For this table we took 16 crystals of two elements and ran BLYP+D4 calculations in VASP to get their density and volume per atom. Mean atomic mass was taken straight from the formula rather than from the calculations.

```
crystal               mean atomic mass (u)  density (g/cm³)  volume per atom (Å³)
MgB2 (P6/mmm)                           15              2.8                   9.2
ScF3 (ReO3 type)                        25              2.5                  16.8
NiO (rock salt)                         37              6.6                   9.4
CuO (C2/c)                              40              6.0                  11.0
GaN (wurtzite)                          42              6.1                  11.5
MoS2 (R3m)                              53              5.0                  17.6
SnO (P4/nmm)                            67              6.1                  18.2
PbF2 (fluorite)                         82              7.5                  18.1
CuI (zinc blende)                       95              5.8                  27.3
Cu3Au (Cu3Au type)                      97             12.2                  13.2
MoTe2 (P6_3/mmc)                       117              7.7                  25.3
FePt (P4/mmm)                          125             14.9                  14.0
Re2C (P6_3/mmc)                        128             18.0                  11.8
TlBr (CsCl type)                       142              6.6                  35.5
In2Au (antifluorite)                   142              9.4                  25.2
Au2Pb (cubic Laves)                    200             14.9                  22.4
```

On the whole, density and mean atomic mass moved together here. Where the density was higher, the mean atomic mass was mostly higher. An exception we marked was NiO. Its density of 6.6 g/cm³ was higher than the 5.8 g/cm³ of CuI, but its mean atomic mass of 37 u came out lower than the 95 u of CuI. The atoms of CuI were heavier than those of NiO, yet CuI came out less dense. That was because each atom occupied more volume, 27.3 Å³ compared with 9.4 Å³. When we split the table, the 3 crystals that contain gold averaged a density of 12.2 g/cm³ and the rest one of 7.4 g/cm³.